**Table of work function, surface energy and mean nearest-neighbour distance for films with (11-20) faces**

The table lists work function, surface energy and mean nearest-neighbour distance for 7 films with (11-20) faces, all calculated at the PBEsol level with VASP 6.6.1.

| crystal | crystal structure | film | work function (eV) | surface energy (J/m²) | mean nearest-neighbour distance (Å) |
|---|---|---|---|---|---|
| Al6CoCu2Ag(11-20) | P3m1 | 4.1 Å | 4.56 | 1.4 | 2.44 |
| NiTe(11-20) | NiAs type | 6.0 Å | 4.71 | 0.7 | 2.51 |
| Bi4Te2Se(11-20) | R-3m | 4.4 Å | 3.91 | 0.4 | 2.89 |
| ZrHfCN(11-20) | P3m1 | 9.6 Å | 3.55 | 3.1 | 2.18 |
| Ag6Au(11-20) | R-3 | 3.8 Å | 4.53 | 1.1 | 2.75 |
| GaBSbAs(11-20) | R3m | 5.8 Å | 4.97 | 0.9 | 2.20 |
| Ga2AuBi3(11-20) | P6/mmm | 10.9 Å | 4.21 | 0.3 | 2.89 |

Similar mean nearest-neighbour distance, different surface energy: ZrHfCN(11-20) has 2.18 Å and 3.1 J/m², GaBSbAs(11-20) has 2.20 Å and 0.9 J/m². Crystals with a larger mean nearest-neighbour distance mostly have a lower surface energy, though not in every case. Not every pair fits. Al6CoCu2Ag(11-20) has 2.44 Å for the mean nearest-neighbour distance and GaBSbAs(11-20) has 2.20 Å, but the surface energy of Al6CoCu2Ag(11-20) (1.4 J/m²) is higher than that of GaBSbAs(11-20) (0.9 J/m²).